Calculated Debye temperature and volume per atom of crystals of space group P1

The entries in the table are the Debye temperature and volume per atom of 12 crystals of space group P1, computed with SevenNet-l3i5+D3(BJ) in SevenNet.

```
crystal	elastic Debye temperature (K)	volume per atom (Å³)
Mg4SiGe3N8	671.29	11.51
Mg3ZnSi2Sn2O12	470.41	11.29
AlInPO5	439.12	11.84
Ta6NbSbN8O8	395.51	13.66
ZrSi3Sn2O12	340.53	14.72
ZrNb2Si3O12	277.40	16.19
BaSr3Sn4O8	256.60	17.89
HfTi3Se8	249.55	20.43
Ba3SrSn4O8	241.75	19.21
Hf3TiSe8	224.45	21.47
Al5Ga2InSb4As4	201.84	26.86
Al5GaIn2Sb4As4	192.54	27.49
```

Of the crystals listed, Al5GaIn2Sb4As4 has the largest volume per atom, 27.49 Å³, and Mg3ZnSi2Sn2O12 the smallest, 11.29 Å³. On the whole, the Debye temperature is lower where the volume per atom is larger. Mg4SiGe3N8 and Mg3ZnSi2Sn2O12 go against this trend. Mg4SiGe3N8 has the larger volume per atom of the two (11.51 Å³ against 11.29 Å³), yet its Debye temperature, 671.29 K, is higher than that of Mg3ZnSi2Sn2O12, 470.41 K. If we separate the 3 crystals that contain antimony from the others, their mean volume per atom is 22.67 Å³ against 16.06 Å³. Although the volume per atom is almost equal for Mg4SiGe3N8 (11.51 Å³) and Mg3ZnSi2Sn2O12 (11.29 Å³), the Debye temperature differs markedly, 671.29 K against 470.41 K.